Crystals of space group P6/mmm, calculated elastic constant C44, volume per atom, elastic constant C13 and elastic constant C11

The table lists elastic constant C44, volume per atom, elastic constant C13 and elastic constant C11 for 17 crystals of space group P6/mmm. All values were calculated with PET-OMat-S in UPET.

```
crystal	C44 (GPa)	volume per atom (Å³)	C13 (GPa)	C11 (GPa)
NbB2	214.6	9.3	165.81	563.9
ZrCr3B2	127.4	11.4	196.92	322.6
PrRu3C2	100.5	13.0	119.62	442.6
ScPt5	66.2	17.9	125.86	266.0
CaHfPt10	62.7	18.1	127.79	273.2
LaNi2Si3	60.6	15.1	68.85	181.2
LaRu3Pb2	58.2	21.4	89.92	160.4
YIn2Ru3	58.0	19.5	95.45	152.4
La2Al3Ga3Pd4	50.6	18.8	71.03	157.0
LuCo3Ag2	42.4	16.0	65.89	204.2
CaAg3Pt2	39.6	19.9	66.31	142.4
LaOs3Pb2	37.5	21.4	120.40	176.5
ScZn3C2	36.1	12.5	79.39	136.5
ThNi2	16.1	18.2	84.35	123.5
LaCu2	15.1	20.7	46.19	103.9
KCo2Hg9	13.8	25.1	19.57	50.7
NaAu2	9.3	19.7	29.97	110.0
```

Crystals with a higher elastic constant C11 mostly have a higher elastic constant C44 as well. LuCo3Ag2 and LaRu3Pb2 go against this tendency. LuCo3Ag2 has the higher elastic constant C11 of the two (204.2 GPa against 160.4 GPa). Yet its elastic constant C44 is lower: 42.4 GPa against 58.2 GPa. For NbB2 the elastic constant C44 is 214.6 GPa, the highest value here. For NaAu2 it is 9.3 GPa, the lowest value.